Results for crystals of four elements: densities of states near the Fermi level

In this table you will find 12 crystals of four elements. I computed their densities of states near the Fermi level with vdW-DF-C09, running SIESTA. I should add that the structures themselves were relaxed earlier with rev-vdW-DF2, not with the method used for these values. The column with the mean atomic mass needs no calculation, since the formula already fixes it.

| crystal | structure | DOS within 0.2 eV of the Fermi level (states/eV per atom) | mean atomic mass (u) |
|---|---|---|---|
| TaWTe2Se2 | P-6m2 | 0.54 | 129.7 |
| HfWTe2S2 | P-6m2 | 0.46 | 113.6 |
| CuGeSb2Te5 | P3m1 | 0.46 | 113.1 |
| GaGe2SbTe5 | P3m1 | 0.28 | 108.3 |
| SiSnPbC | R3m | 0.36 | 91.5 |
| TaSiSnC | R3m | 0.54 | 84.9 |
| ZrSiSnC | R3m | 0.53 | 62.5 |
| VSiSnC | R3m | 0.69 | 52.4 |
| GaB3Sb2N2 | R3m | 0.12 | 46.7 |
| La2AlFeO6 | Pmmm | 0.27 | 45.7 |
| GaB3As2N2 | R3m | 0.02 | 35.0 |
| Ti2AlFeO6 | Pmm2 | 0.57 | 27.5 |

If we sort the table by density of states near the Fermi level, GaB3As2N2 comes at one end with 0.02 states/eV per atom and VSiSnC at the other with 0.69 states/eV per atom. A plot of density of states near the Fermi level against mean atomic mass for these crystals would show no clear trend.